### The band gap, effective hole mass and effective electron mass of crystals that contain selenium

This table collects the calculated band gap, effective hole mass and effective electron mass of 8 crystals that contain selenium. All values come from LDA calculations carried out in GPAW 26.7.0 with local orbitals. Before these calculations, the crystal structures were relaxed with r2SCAN.

| crystal | band gap (eV) | hole mass (mₑ) | electron mass (mₑ) |
|---|---|---|---|
| Ga2Se2S (Cm) | 0.3 | 0.798 | 0.144 |
| Cd5HgSeS5 (Cm) | 0.4 | 0.198 | 0.060 |
| ZnCd5SeS5 (Cm) | 0.8 | 0.280 | 0.097 |
| Zn2AlAgSe4 (I-42m) | 0.9 | 0.248 | 0.093 |
| BeCd5SeS5 (Cm) | 1.0 | 0.327 | 0.126 |
| MgCd5SeS5 (Cm) | 1.0 | 0.345 | 0.119 |
| Sn2SeO3 (R-3m) | 1.5 | 1.979 | 0.278 |
| MgZnSe2 (Cm) | 1.7 | 0.343 | 0.132 |

Crystals with a larger effective hole mass tend to have a larger effective electron mass as well. The tendency does not hold for MgCd5SeS5 and BeCd5SeS5. Here the crystal with the larger effective hole mass, MgCd5SeS5 (0.345 mₑ against 0.327 mₑ), has the smaller effective electron mass (0.119 mₑ against 0.126 mₑ). The values of effective electron mass span the interval between Cd5HgSeS5, with 0.060 mₑ, and Sn2SeO3, with 0.278 mₑ. Of the crystals listed, 4 contain cadmium. Their mean effective electron mass is 0.101 mₑ, compared with 0.162 mₑ for the others.